Below are the densities of states near the Fermi level of 9 crystals that contain boron. These were computed, not measured. We used r2SCAN as run in VASP 6.6.1. We did not relax the structures here. That had been done earlier with r2SCAN+rVV10. The mean atomic mass in the table followed directly from each formula.

```
crystal         mean atomic mass (u)  DOS within 0.2 eV of the Fermi level (states/eV per atom)
AlBPN (Cm)                     20.69                                                      0.088
AlBAsN (Cm)                    31.68                                                      0.119
InB2Sb3 (Fmm2)                 83.62                                                      0.146
AlBSbN (Cm)                    43.39                                                      0.216
BSbAsP (R3m)                   59.62                                                      0.217
InBPN (Pmm2)                   42.65                                                      0.219
GaBSb2 (Aem2)                  81.01                                                      0.295
GaBSbAs (R3m)                  69.30                                                      0.333
GaBBiAs (R3m)                  91.11                                                      0.350
```

A higher mean atomic mass generally went with a higher density of states near the Fermi level. This was a tendency, not a strict rule. InB2Sb3 went against this. Its mean atomic mass was higher than that of InBPN (83.62 u against 42.65 u). Yet its density of states near the Fermi level was lower: 0.146 states/eV per atom against 0.219 states/eV per atom. The highest density of states near the Fermi level belonged to GaBBiAs. It came to 0.350 states/eV per atom. The lowest belonged to AlBPN, at 0.088 states/eV per atom. Among the crystals that contain gallium, 3 in all, the density of states near the Fermi level averaged 0.326 states/eV per atom. The remaining crystals averaged 0.167 states/eV per atom.